This table lists the densities of states near the Fermi level of 10 crystals of space group Pmmn, which I calculated with r2SCAN+rVV10 in VASP 6.6.1. All structures come from an earlier relaxation with r2SCAN, and I used them as they were. Note on the mean atomic mass: it is derived from the formula, not from the calculations.

| crystal | DOS within 0.2 eV of the Fermi level (states/eV per atom) | mean atomic mass (u) |
|---|---|---|
| Ag3Sn | 0.26 | 111 |
| AlAg3 | 0.30 | 88 |
| TaNbP2 | 0.56 | 84 |
| Cu3Sn | 0.26 | 77 |
| TaNbN2 | 0.41 | 75 |
| NbNi3 | 0.62 | 67 |
| HfTiN2 | 0.35 | 64 |
| NiSi | 0.26 | 43 |
| RuC2 | 0.61 | 42 |
| RuB2 | 0.19 | 41 |

Knowing the mean atomic mass of a crystal in this table tells little about its density of states near the Fermi level. Of all the crystals here, NbNi3 has the highest density of states near the Fermi level (0.62 states/eV per atom) and RuB2 the lowest density of states near the Fermi level (0.19 states/eV per atom).